### Computed elastic constant C33, mean nearest-neighbour distance and elastic constant C11 for crystals that contain copper

Using UPET, the elastic constant C33, mean nearest-neighbour distance and elastic constant C11 were calculated at the PET-OMat-S level for 18 crystals that contain copper, and the values are summarised in the following table.

```
crystal             C33 (GPa)  mean nearest-neighbour distance (Å)  C11 (GPa)
In2CuAuSn4 (P-3m1)       31.4                               2.8261         53
InCuPd2 (P3m1)          198.1                               2.6868        128
Nb2Cu3 (I4/mmm)         202.8                               2.6483        141
GaCu6Pt (P4/mmm)        170.1                               2.5961        185
In2NiCu2Pd (P-6m2)      229.8                               2.5944         23
NaLi2CuS2 (P-6m2)        51.3                               2.5817         63
Cu6Pt (R-3m)            247.0                               2.5507        255
TiZnNiCu (P4mm)         162.9                               2.5376        144
Al6CuRuMo (I4mm)        136.6                               2.5318        120
NiCu4 (R-3m)            272.4                               2.5198        261
Al6CuIr (P-6m2)         211.4                               2.5178        149
CoNi2Cu2Pt (P3m1)       305.5                               2.5042        330
MnCuAgSnSe4 (I-4)        61.8                               2.4954         63
Co7Cu (P4/mmm)          242.0                               2.4805        244
LiCu2 (P6/mmm)          186.5                               2.4451        142
Cu5TeSe2S2 (R3m)        102.5                               2.3039         82
ZnCuS2 (P-4m2)           90.1                               2.2932        108
FeCuSeO (P3m1)          120.8                               2.1151         62
```

- The highest elastic constant C11 in the table is that of CoNi2Cu2Pt (330 GPa), and the lowest is that of In2NiCu2Pd (23 GPa).
- A higher elastic constant C33 is, on the whole, accompanied by a higher elastic constant C11.
- In2NiCu2Pd and Al6CuRuMo depart from this pattern: with 229.8 GPa against 136.6 GPa, In2NiCu2Pd has the higher elastic constant C33, yet its elastic constant C11 of 23 GPa is lower than the 120 GPa found for Al6CuRuMo.
- The 3 crystals that contain platinum have a mean elastic constant C11 of 257 GPa, compared with 119 GPa for the remainder.